### Notes on bulk modulus, mean nearest-neighbour distance, Young's modulus and density of crystals that contain copper

The table below lists the bulk modulus, mean nearest-neighbour distance, Young's modulus and density of 6 crystals that contain copper, which I calculated with SevenNet-l3i5 in SevenNet 0.13.0.

\begin{tabular}{lrrrr}
\hline
crystal & bulk modulus (GPa) & mean nearest-neighbour distance (Å) & Young's modulus (GPa) & density (g/cm³) \\
\hline
Mg4GaCuO6 (P2/m) & 136.5 & 2.0263 & 185.55 & 4.562 \\
Cu3Si4O12 (Im-3) & 223.9 & 1.8146 & 345.78 & 5.070 \\
ZnCuSe2 (Pmc2\_1) & 64.2 & 2.4112 & 37.79 & 5.381 \\
AlGaCu2O4 (P-31m) & 158.3 & 1.8980 & 165.91 & 5.553 \\
Cu5AuSn6 (C2/m) & 73.4 & 2.6508 & 49.26 & 8.467 \\
CoNiCu (Imm2) & 220.5 & 2.4730 & 226.92 & 9.170 \\
\hline
\end{tabular}

Sorting by density roughly sorts by mean nearest-neighbour distance too, since higher densities tend to come with larger mean nearest-neighbour distances. I note Cu3Si4O12 against Mg4GaCuO6 as an exception: the density is 5.070 g/cm³ vs. 4.562 g/cm³, so the density of Cu3Si4O12 is higher, while its mean nearest-neighbour distance, 1.8146 Å, is smaller than the 2.0263 Å I get for Mg4GaCuO6.